For 11 beryllium-doped crystals, the distance to the site's neighbours, maximum gap near the Fermi level and change in volume per atom were calculated at the PBEsol level in VASP. The results are tabulated below.

```
crystal      crystal structure                      defect  mean distance to neighbours (Å)  max. gap near the Fermi level (eV)  change in volume (%)
Cu2ZnSnS4                  I-4  Be-doped, cell of 32 atoms                            2.139                                0.26                -1.925
Al2SbAs                    R3m  Be-doped, cell of 28 atoms                            2.374                                0.48                -2.343
MgO                  rock salt  Be-doped, cell of 54 atoms                            2.094                                4.54                -0.606
Mg2Cd4TeSe5               P3m1  Be-doped, cell of 48 atoms                            2.378                                0.26                -1.637
AlGaIn2As4                 I-4  Be-doped, cell of 32 atoms                            2.277                                0.46                -1.823
AlGa3Sb2As2              P-4m2  Be-doped, cell of 32 atoms                            2.419                                0.38                -2.085
GaAl3As4                 P-43m  Be-doped, cell of 32 atoms                            2.276                                1.29                -1.730
AlBN2                     P3m1  Be-doped, cell of 36 atoms                            1.632                                4.10                 1.298
AlGa2As2P                   Pm  Be-doped, cell of 24 atoms                            2.250                                1.10                -2.531
LiTaO3                     R3c  Be-doped, cell of 40 atoms                            2.232                                3.50                -1.110
B3AsP2                    Pmm2  Be-doped, cell of 24 atoms                            2.076                                0.76                 1.872
```

A larger change in volume per atom mostly went together with a smaller distance to the site's neighbours. The trend did not hold for Be-doped Mg2Cd4TeSe5 compared with Be-doped AlGa2As2P. Although Be-doped Mg2Cd4TeSe5 had the larger change in volume per atom (-1.637 % versus -2.531 %), its distance to the site's neighbours (2.378 Å) was larger than that of Be-doped AlGa2As2P (2.250 Å). The largest distance to the site's neighbours in the table belonged to Be-doped AlGa3Sb2As2, at 2.419 Å, and the smallest to Be-doped AlBN2, at 1.632 Å.